## Table of volume per atom, density and minimum direct gap for crystals that contain oxygen

Calculations with TPSS in VASP 6.6.1 gave the volume per atom, density and minimum direct gap of 10 crystals that contain oxygen. These values are collected in the table. The mean atomic mass comes from the formula alone. No calculation is needed for it.

```
crystal     structure  volume per atom (Å³)  mean atomic mass (u)  density (g/cm³)  minimum direct gap (eV)
MgGeO3           Cmcm                 9.397                  29.0             5.12                      2.6
WSiO4         P-42_1m                 9.420                  46.0             8.11                      0.3
GeO2           rutile                 9.750                  34.9             5.94                      1.3
AlGaCu2O4       P-3m1                10.603                  36.0             5.63                      2.1
YAlO3        P6_3/mmc                11.883                  32.8             4.58                      4.0
Cu2O            Pn-3m                13.129                  47.7             6.03                      0.5
BaCaZrTiO6      F-43m                13.341                  41.2             5.13                      2.5
KNbO3            P4mm                13.441                  36.0             4.45                      2.3
Ba2TiPbO6        Amm2                14.798                  62.6             7.02                      1.2
KLaO2            R-3m                18.857                  52.5             4.62                      4.0
```

Crystals with a higher density mostly have a smaller minimum direct gap. Check MgGeO3 and KNbO3 for yourself. MgGeO3 has the higher density (5.12 g/cm³, against 4.45 g/cm³ for KNbO3), yet its minimum direct gap (2.6 eV) is larger than that of KNbO3 (2.3 eV).